I calculated the maximum gap near the Fermi level and distance to the site's neighbours of 15 chlorine-doped crystals that contain sulfur with r2SCAN, using VASP, and the values are collected below.

| crystal | crystal structure | defect | max. gap near the Fermi level (eV) | mean distance to neighbours (Å) |
|---|---|---|---|---|
| HfTiS4 | Pc | Cl-doped, cell of 24 atoms | 0.47 | 2.591 |
| CoSbS | P2_13 | Cl-doped, cell of 24 atoms | 0.69 | 2.483 |
| Cd4TeSeS2 | Pmm2 | Cl-doped, cell of 32 atoms | 0.72 | 2.802 |
| Sn2SeS3 | Imm2 | Cl-doped, cell of 24 atoms | 0.89 | 2.791 |
| ZnCd5Se3S3 | P3m1 | Cl-doped, cell of 36 atoms | 0.96 | 2.781 |
| ZnCd3Se2S2 | P3m1 | Cl-doped, cell of 32 atoms | 0.98 | 2.765 |
| ZnCdSeS | Pmm2 | Cl-doped, cell of 32 atoms | 1.41 | 2.723 |
| MoS2 | – | Cl-doped, sheet, cell of 36 atoms | 1.50 | 2.503 |
| HfS2 | – | Cl-doped, sheet, cell of 36 atoms | 1.73 | 2.695 |
| SnS2 | – | Cl-doped, sheet, cell of 36 atoms | 1.87 | 2.773 |
| ScBiSO2 | P-6m2 | Cl-doped, cell of 30 atoms | 2.02 | 2.962 |
| Zn3SeS2 | P3m1 | Cl-doped, cell of 24 atoms | 2.23 | 2.559 |
| Mg3TeSeS | Imm2 | Cl-doped, cell of 30 atoms | 2.34 | 2.690 |
| Li3NbS4 | P-43m | Cl-doped, cell of 32 atoms | 2.80 | 2.626 |
| SrCa4S5 | R-3m | Cl-doped, cell of 30 atoms | 2.84 | 2.980 |

In this table I see no clear relation between the maximum gap near the Fermi level and the distance to the site's neighbours. The largest distance to the site's neighbours I found is that of Cl-doped SrCa4S5 (2.980 Å). The smallest distance to the site's neighbours is that of Cl-doped CoSbS (2.483 Å).